Table of density, maximum atomic spin moment and band gap for crystals that contain chlorine

For 11 crystals that contain chlorine, we calculated the density, maximum atomic spin moment and band gap with PBEsol, using the unnamed plane-wave code. The results are collected in the table below. The mean atomic mass is not produced by the calculations but is fixed by the formula.

```
crystal,density (g/cm³),max. spin moment of an atom (μB),mean atomic mass (u),band gap (eV)
Li2MnCl4 (Cmmm),2.612,4.30,30.1,1.609
Rb3Cr2Cl9 (P6_3/mmc),3.062,2.55,48.5,1.528
Li2NiCl4 (Cmmm),2.828,1.45,30.6,0.992
Rb3Mo2Cl9 (P6_3/mmc),3.375,1.24,54.8,0.646
ErBi2ClO4 (P4/mmm),8.762,2.85,85.6,0.445
Li2FeCl4 (Cmmm),2.722,3.43,30.2,0.000
VCl2 (fluorite),3.564,2.58,40.6,0.000
Na2NiCl4 (I4_1/amd),2.592,1.43,35.2,0.000
Li2CoCl4 (Cmmm),2.812,2.46,30.7,0.000
ZrFeN2Cl (F222),4.760,2.37,42.1,0.000
ZrCoN2Cl (F222),4.849,1.65,42.7,0.000
```

As a rule, though not a strict one, the mean atomic mass increases along with the density. Li2NiCl4 and Na2NiCl4 run against this pattern. Li2NiCl4 has the higher density (2.828 g/cm³ vs. 2.592 g/cm³), and still its mean atomic mass, 30.6 u, is lower than the 35.2 u found for Na2NiCl4. Although the atoms of Na2NiCl4 are heavier, it is the less dense of the two because they take up more room, at 22.6 Å³ per atom against 18.0 Å³ for Li2NiCl4. Of the crystals listed, 4 contain lithium. Their density averages 2.744 g/cm³, against 4.423 g/cm³ for the remaining ones. ErBi2ClO4 has the highest density in the table, at 8.762 g/cm³, and Na2NiCl4 has the lowest density, at 2.592 g/cm³. The calculations do not establish that every crystal in this set can be made. Some exist only on paper.